### Outward shift of the neighbours and maximum shift of a host atom for a set of point defects in crystals that contain aluminium

MEAM calculations in LAMMPS 22 Jul 2025 give the outward shift of the neighbours and maximum shift of a host atom of the 7 point defects in crystals that contain aluminium listed here.

\begin{tabular}{lrrrr}
\hline
crystal & crystal structure & defect & mean outward shift of neighbours (Å) & max. shift of a host atom (Å) \\
\hline
Al2Ni & I4/mmm & Ni vacancy, cell of 26 atoms & 0.0 & 0.03 \\
Al2Pt & antifluorite & Al-on-Pt antisite, cell of 48 atoms & 0.0 & 0.04 \\
MgAl2 & I4/mmm & Al-on-Mg antisite, cell of 27 atoms & 0.0 & 0.04 \\
Ti3AlN4 & P-43m & N vacancy, cell of 31 atoms & 0.0 & 0.15 \\
Al3Pt2 & P-3m1 & Pt vacancy, cell of 29 atoms & 0.0 & 0.20 \\
TiAlNi2 & Heusler & Ti vacancy, cell of 31 atoms & -0.3 & 0.28 \\
AlN & zinc blende & Al-on-N antisite, cell of 32 atoms & 0.4 & 0.43 \\
\hline
\end{tabular}

The Al-on-N antisite in AlN has the largest maximum shift of a host atom, 0.43 Å, and the Ni vacancy in Al2Ni the smallest, 0.03 Å. Across this table, maximum shift of a host atom and outward shift of the neighbours are not clearly related.